# Status of the volume per atom, maximum zone-centre phonon frequency without LO shift and Young's modulus calculations for crystals of space group Pm

The table below lists the volume per atom, maximum zone-centre phonon frequency without LO shift and Young's modulus I have calculated so far for 8 crystals of space group Pm, using EAM in LAMMPS 22 Jul 2025.

```
crystal       volume per atom (Å³)  max. phonon at Γ, no LO shift (cm⁻¹)  Young's modulus (GPa)
Fe3Pt5                      13.429                                 254.8                    171
Fe3Pd5                      13.699                                 244.9                    147
Fe3Ni5                      11.162                                 309.5                    158
Co3Ni3Pt2                   11.956                                 297.8                    159
Al2Co3Ni2Cu3                12.177                                 392.6                    110
Cu4AgPt                     13.076                                 253.8                     82
Ag5Pt3                      15.962                                 190.2                    113
Co5Cu2Ag                    12.171                                 281.6                    128
```

The volume per atom ranges from 11.162 Å³ for Fe3Ni5 to 15.962 Å³ for Ag5Pt3. I see a general tendency for a higher maximum zone-centre phonon frequency without LO shift to go with a smaller volume per atom.

The trend does not hold for Al2Co3Ni2Cu3 and Co3Ni3Pt2. Although the maximum zone-centre phonon frequency without LO shift of Al2Co3Ni2Cu3 is higher (392.6 cm⁻¹ compared with 297.8 cm⁻¹), its volume per atom of 12.177 Å³ is larger than the 11.956 Å³ of Co3Ni3Pt2. In the series Fe3Ni5 11.162 Å³, Fe3Pd5 13.699 Å³, Fe3Pt5 13.429 Å³, only one element changes, moving down a group, but the volume per atom does not change in one direction throughout.